Calculated density and volume per atom for crystals of space group C2/m

Let us work through a set of 18 crystals of space group C2/m. Their density and volume per atom were calculated with GPAW at the r2SCAN level and are listed below.

```
crystal     density (g/cm³)  volume per atom (Å³)
TaNbRe2              16.598                16.164
Hf4CdPt              13.858                20.399
ZrHf6N7              12.798                11.680
W2MoSi4Ge2            9.514                13.987
MgAlMo4               7.443                16.177
Ba2Ni5Ge4             6.754                19.192
FeCo2Se4              6.715                17.297
ZrTi5N6               5.748                 9.981
Al5Cu4Ag              5.666                14.565
TiVB2                 5.113                 9.779
Si6GeSnO16            4.998                 8.525
AlGaSe3               4.940                22.429
NaTi2BiO6             4.592                15.320
ZrWSn2S8              4.535                23.465
Zr2HfTiS8             4.073                22.603
TiAl6Ni               3.763                14.807
Si                    2.220                21.012
NaN3                  1.942                13.898
```

The volume per atom ranges from 8.525 Å³ for Si6GeSnO16 up to 23.465 Å³ for ZrWSn2S8. There is no obvious tendency linking density and volume per atom among these crystals. Recall that density is mean atomic mass over volume per atom. In u and Å³ this ratio needs a factor of 1.6605 to come out in g/cm³. A useful pair to look at is NaTi2BiO6 and ZrWSn2S8. With a density of 4.592 g/cm³ and 4.535 g/cm³ they are close, yet the volume per atom is 15.320 Å³ for NaTi2BiO6 and 23.465 Å³ for ZrWSn2S8.